Results for crystals that contain tin: Debye temperature and maximum zone-centre phonon frequency without LO shift

Below are 10 crystals that contain tin. For each, the Debye temperature and maximum zone-centre phonon frequency without LO shift were calculated with LDA, using GPAW.

| crystal | structure | elastic Debye temperature (K) | max. phonon at Γ, no LO shift (cm⁻¹) |
|---|---|---|---|
| LuHgSn | half-Heusler | 56 | 127.95 |
| LiAuSn2 | P-3m1 | 176 | 413.23 |
| SnPb2TeSe2 | I4/mmm | 210 | 111.39 |
| NaSnAs | P6_3mc | 227 | 225.15 |
| SnTe | rock salt | 234 | 38.66 |
| MgZnSn | half-Heusler | 270 | 205.39 |
| SiGeSn2 | Pmm2 | 282 | 347.12 |
| Si5Sn | P3m1 | 441 | 487.55 |
| Si3SnO8 | Pmmm | 891 | 956.06 |
| SnC7 | P-43m | 1055 | 1183.56 |

A trend is visible. Crystals with a higher maximum zone-centre phonon frequency without LO shift mostly show a higher Debye temperature. Compare LiAuSn2 and SnTe. The maximum zone-centre phonon frequency without LO shift of LiAuSn2 is higher, at 413.23 cm⁻¹ against 38.66 cm⁻¹. Yet its Debye temperature is lower: 176 K against 234 K. Of all entries, SnC7 has the highest maximum zone-centre phonon frequency without LO shift (1183.56 cm⁻¹). At the other end stands SnTe, with 38.66 cm⁻¹.